Computed longitudinal speed of sound, elastic constant C13 and Poisson's ratio for a set of crystals of four elements

For 12 crystals of four elements, the longitudinal speed of sound, elastic constant C13 and Poisson's ratio listed here were calculated with PET-OMat-S, using UPET 0.3.1.

```
crystal      structure  longitudinal speed of sound (km/s)  C13 (GPa)  Poisson's ratio
NbAlCN          P4/mmm                               8.409     158.36             0.28
HfTaNbC3          I4mm                               6.659     119.60             0.23
Al2GaAsN2        I-4m2                               6.628      91.45             0.30
In3Ni6Cu2Ag      P-6m2                               4.534      63.44             0.34
Zn2SiSnP4          I-4                               5.859      52.30             0.24
NiAgAsI            R3m                               3.277      45.70             0.39
Zn2AlAuTe4       I-42m                               3.445      36.60             0.31
Mg2Cd2TeSe3        R3m                               3.714      27.51             0.34
MnAlSbS            R3m                               4.468      26.27             0.31
Zn5Cd2Te6S         R3m                               3.447      24.13             0.31
GaIn2Sb2P         P3m1                               3.803      23.12             0.28
MgHgTeSe          P3m1                               3.151      22.64             0.34
```

Crystals with a higher longitudinal speed of sound mostly have a higher elastic constant C13 as well. An exception appears with GaIn2Sb2P and NiAgAsI. Although GaIn2Sb2P has the higher longitudinal speed of sound (3.803 km/s against 3.277 km/s), its elastic constant C13 of 23.12 GPa is lower than the 45.70 GPa of NiAgAsI. On average, the elastic constant C13 is 27.72 GPa for the 4 crystals that contain tellurium, against 72.53 GPa for the rest. At the top of the range in elastic constant C13 stands NbAlCN with 158.36 GPa, while MgHgTeSe, with 22.64 GPa, sits at the bottom.